This table covers 16 crystals that contain nitrogen. Listed are elastic constant C33, elastic constant C11 and volume per atom, calculated at the PET-OMAD-S level with UPET.

```
crystal,C33 (GPa),C11 (GPa),volume per atom (Å³)
CdSnAsN (R3m),127.41,63.1,20.90
MgZn2N2 (P-3m1),186.81,254.1,10.78
CdSnN2 (R3m),201.35,176.3,15.70
CaZrPN (R3m),212.82,188.3,16.38
Ga2In3N5 (R3m),289.32,237.5,13.86
Al5GaPN5 (P3m1),295.52,274.3,11.77
MgGeN2 (P3m1),307.32,235.3,11.99
TiSnN2 (R-3m),307.57,316.1,12.06
La3Ge2N3O4 (I-4m2),330.63,336.7,12.59
ZrV2N3 (P-3m1),410.73,407.7,9.54
Zr2TaC2N (P-3m1),421.01,443.9,11.76
Hf2Ti2C3N (R-3m),452.54,465.6,10.92
RuWN2 (R-3m),471.23,466.3,9.70
ZrNb2MoN4 (P-6m2),487.55,476.7,10.56
GaB4P2N3 (R3m),555.31,339.7,9.25
TiWN2 (P-6m2),644.92,577.7,9.75
```

Crystals with a higher elastic constant C11 mostly have a smaller volume per atom. An exception: ZrNb2MoN4 has an elastic constant C11 of 476.7 GPa against 339.7 GPa for GaB4P2N3, so the higher value, but a volume per atom of 10.56 Å³ against 9.25 Å³, which is larger. The same deviation appears for La3Ge2N3O4 and MgZn2N2. With 336.7 GPa against 254.1 GPa, the elastic constant C11 of La3Ge2N3O4 is higher. Its volume per atom, 12.59 Å³, is nevertheless larger than that of MgZn2N2, 10.78 Å³.